Values of Fermi velocity, density of states near the Fermi level and mean nearest-neighbour distance for crystals with the rock-salt structure

Each of the 11 crystals with the rock-salt structure below is given with its Fermi velocity, density of states near the Fermi level and mean nearest-neighbour distance. These were calculated with MS2 in VASP.

```
crystal  mean Fermi velocity (×10⁵ m/s)  DOS within 0.2 eV of the Fermi level (states/eV per atom)  mean nearest-neighbour distance (Å)
GaAs                               9.90                                                       0.53                                2.636
TaC                                9.84                                                       0.30                                2.224
InAs                               8.34                                                       0.55                                2.825
LaS                                7.51                                                       0.53                                2.927
AlAs                               7.37                                                       0.37                                2.619
LaSe                               7.12                                                       0.58                                3.032
LaTe                               7.06                                                       0.64                                3.214
InP                                7.01                                                       0.50                                2.737
ThC                                4.33                                                       0.47                                2.656
HgO                                3.17                                                       0.39                                2.431
ErAs                               0.55                                                       3.50                                2.863
```

Where the mean nearest-neighbour distance is larger, the density of states near the Fermi level is mostly higher as well. One exception is LaSe against ErAs. LaSe has the larger mean nearest-neighbour distance (3.032 Å against 2.863 Å), but its density of states near the Fermi level is lower: 0.58 states/eV per atom against 3.50 states/eV per atom. Compare InAs and ErAs. Their mean nearest-neighbour distance is almost equal (2.825 Å and 2.863 Å), but their density of states near the Fermi level is not (0.55 states/eV per atom and 3.50 states/eV per atom). Going down the group in AlAs 2.619 Å, GaAs 2.636 Å, InAs 2.825 Å, the mean nearest-neighbour distance rises at each step.